# Computed formation energy and density across crystals of space group P-6m2 that contain nitrogen

Calculated with PET-OMAD-S in UPET, the formation energy and density of 8 crystals of space group P-6m2 that contain nitrogen are collected in the table below.

| crystal | formation energy (eV/atom) | density (g/cm³) |
|---|---|---|
| Ta2NbN3 | -1.36 | 12.912 |
| Nb2VN3 | -1.32 | 7.750 |
| TaWN2 | -0.84 | 15.725 |
| AlWN2 | -0.57 | 10.448 |
| HfGeN2 | -0.55 | 9.555 |
| AlGaPN | 0.01 | 3.833 |
| AlGaAsN | 0.23 | 4.623 |
| AlGaSbN | 0.73 | 4.746 |

As the density increases, the formation energy mostly decreases. The tendency fails for AlWN2 and Nb2VN3. Although AlWN2 has the higher density, 10.448 g/cm³ against 7.750 g/cm³, its formation energy of -0.57 eV/atom is higher than the -1.32 eV/atom of Nb2VN3. The density increases step by step along AlGaPN 3.833 g/cm³, AlGaAsN 4.623 g/cm³, AlGaSbN 4.746 g/cm³, where only one element changes down a group.